We calculate the formation energy, mean nearest-neighbour distance and band gap of 10 crystals that contain nitrogen with PBEsol, using SIESTA 5.4.2, and collect the values in the table below. Band gaps calculated with PBEsol are usually smaller than measured ones.

```
crystal     structure  formation energy (eV/atom)  mean nearest-neighbour distance (Å)  band gap (eV)
ZrHf5C3N3          Cm                     -1.6657                                2.271            0.0
TiWN2           P-6m2                     -1.4296                                2.145            0.0
Zr3HfCr2N6      P-3m1                     -1.4265                                2.191            0.0
Sc3In2N5         Immm                     -1.3914                                2.245            1.0
Al2GaN3          P3m1                     -1.3249                                1.905            3.0
Ta3CN2           Amm2                     -1.1765                                2.082            0.0
NbMoN2          P-3m1                     -1.1331                                2.182            0.0
Ca3Mg3N4         P2/m                     -0.9521                                2.137            0.4
Al3P2N         Cmc2_1                     -0.8328                                2.077            1.8
Si3Ge3N8           Pm                     -0.8006                                1.770            3.2
```

A larger band gap tends to go with a smaller mean nearest-neighbour distance in this table. The tendency does not hold between Sc3In2N5 and Ta3CN2: the band gap is 1.0 eV for Sc3In2N5 and 0.0 eV for Ta3CN2, but the mean nearest-neighbour distance is 2.245 Å for Sc3In2N5 and 2.082 Å for Ta3CN2, so Sc3In2N5 has the larger mean nearest-neighbour distance.